Calculations with optB88-vdW in SIESTA gave the volume per atom, lattice parameter c and lattice parameter b of 6 crystals of space group P2/c shown in the table.

| crystal | volume per atom (Å³) | c (Å) | b (Å) |
|---|---|---|---|
| ZrCl4 | 26.99 | 6.20 | 7.341 |
| HfCl4 | 26.65 | 6.16 | 7.325 |
| HfTiO4 | 12.90 | 5.77 | 5.522 |
| HfGeO4 | 12.65 | 5.72 | 5.507 |
| AlAgW2O8 | 11.80 | 4.93 | 5.693 |
| AlAgMo2O8 | 11.65 | 4.90 | 5.701 |

Among the crystals listed, volume per atom is largest for ZrCl4 and smallest for AlAgMo2O8, with 26.99 Å³ and 11.65 Å³ respectively. Ordering the table by volume per atom gives the same sequence as ordering it by lattice parameter c, without exception.